# Crystals that contain indium compared by mean nearest-neighbour distance, density, estimated Vickers hardness and Debye temperature

Using MACE with MACE-MPA-0, we calculated the mean nearest-neighbour distance, density, estimated Vickers hardness and Debye temperature of 10 crystals that contain indium. Here are the numbers.

```
crystal            mean nearest-neighbour distance (Å)  density (g/cm³)  estimated Vickers hardness (GPa)  elastic Debye temperature (K)
Al3In2As2P3 (Cm)                                2.4332            3.855                               5.2                          345.2
Ga3In2As5 (C2)                                  2.5333            5.179                               3.8                          247.6
In2SbP (P-4m2)                                  2.6809            5.090                               2.9                          205.1
In3SbAs2 (Cm)                                   2.7103            5.356                               2.7                          193.8
Ga2In4As3P3 (Cm)                                2.5267            4.854                               4.1                          265.7
AlGa3In2AsP5 (Cm)                               2.4323            4.157                               5.4                          341.8
Al4In2Sb3As3 (Cm)                               2.5721            4.549                               3.7                          252.5
AlGa4InN6 (Cm)                                  1.9550            5.754                              14.2                          580.4
GaIn3Sb4 (Pmm2)                                 2.7761            5.434                               2.9                          193.1
GaIn4AsP4 (Imm2)                                2.5479            4.640                               4.3                          277.5
```

Broadly speaking, the crystals whose estimated Vickers hardness is higher are also the ones whose Debye temperature is higher. For Ga3In2As5 against Al4In2Sb3As3 it works the other way: the higher estimated Vickers hardness belongs to Ga3In2As5 (3.8 GPa against 3.7 GPa), but the Debye temperature of Ga3In2As5 is lower (247.6 K against 252.5 K).